The table below lists the elastic constant C11, mean nearest-neighbour distance and elastic constant C44 of 8 crystals that contain cadmium. All values were calculated with HSE06 in the unnamed plane-wave code.

```
crystal,structure,C11 (GPa),mean nearest-neighbour distance (Å),C44 (GPa)
CdPbSe2,P4/mmm,92,2.971,20
CdGeSe2,P4/mmm,114,2.818,28
CdPd,CsCl type,110,2.815,68
Cd2Si,antifluorite,88,2.789,26
CdS,rock salt,132,2.727,37
Y3CdN,Pm-3m,169,2.612,73
Mg2Cd3S5,I-4m2,92,2.492,29
CdSnO3,R3c,325,2.077,81
```

The largest mean nearest-neighbour distance in this set belongs to CdPbSe2 (2.971 Å) and the smallest to CdSnO3 (2.077 Å). The elastic constant C44 and the mean nearest-neighbour distance move mostly in opposite directions: a higher elastic constant C44 usually goes with a smaller mean nearest-neighbour distance. CdPd and Mg2Cd3S5 go against this tendency: CdPd has the higher elastic constant C44 (68 GPa against 29 GPa), yet its mean nearest-neighbour distance is larger, 2.815 Å against 2.492 Å.